Mean nearest-neighbour distance, layer spacing and ionisation energy of sheets that contain sulfur

We consider 12 sheets that contain sulfur. Their mean nearest-neighbour distance, layer spacing and ionisation energy were calculated with GPAW at the r2SCAN+D3(BJ) level and are listed below.

| crystal | form | mean nearest-neighbour distance (Å) | layer spacing (Å) | ionisation energy (eV) |
|---|---|---|---|---|
| SiS2 | 2 layers | 2.151 | 5.561 | 5.9 |
| GeS2 | 3 layers | 2.236 | 5.539 | 5.9 |
| PtSnSe2S2 | 3 layers | 2.466 | 5.775 | 6.0 |
| TiS2 | 3 layers | 2.418 | 5.724 | 6.1 |
| InS | 3 layers | 2.518 | 8.193 | 6.2 |
| GaS | parallel, S over S | 2.336 | 8.391 | 6.3 |
| Hf2SeS3 | 3 layers | 2.560 | 6.002 | 6.3 |
| Bi2S3 | parallel, S over a deeper S | 2.773 | 9.385 | 6.3 |
| SnSeS | 2 layers | 2.625 | 6.093 | 6.4 |
| Hf3TiS8 | 2 layers | 2.494 | 5.858 | 6.6 |
| ZrS2 | 4 layers | 2.562 | 5.855 | 6.7 |
| SnS2 | 4 layers | 2.568 | 5.963 | 7.0 |

In general, a larger mean nearest-neighbour distance goes together with a higher ionisation energy. Compare Bi2S3 with Hf3TiS8. The mean nearest-neighbour distance is larger for Bi2S3 (2.773 Å, against 2.494 Å), while the ionisation energy of Bi2S3 is lower (6.3 eV, against 6.6 eV).